The table lists the mean nearest-neighbour distance and density of 7 crystals of space group Cmc2_1 that contain sulfur, calculated with r2SCAN+D3(BJ) in the unnamed code.

| crystal | mean nearest-neighbour distance (Å) | density (g/cm³) |
|---|---|---|
| K2SeS2 | 2.631 | 2.7 |
| K2S3 | 2.507 | 2.2 |
| In2S3 | 2.480 | 4.5 |
| Ag2SnSeS2 | 2.455 | 5.3 |
| GaInSeS2 | 2.352 | 4.7 |
| GaInS3 | 2.327 | 4.2 |
| SiS | 2.151 | 2.3 |

The mean nearest-neighbour distance does not follow the density in any clear way here. The density ranges from 2.2 g/cm³ for K2S3 to 5.3 g/cm³ for Ag2SnSeS2. Split by whether they contain indium, the crystals differ in mean density: 4.5 g/cm³ for those 3, 3.1 g/cm³ for the others.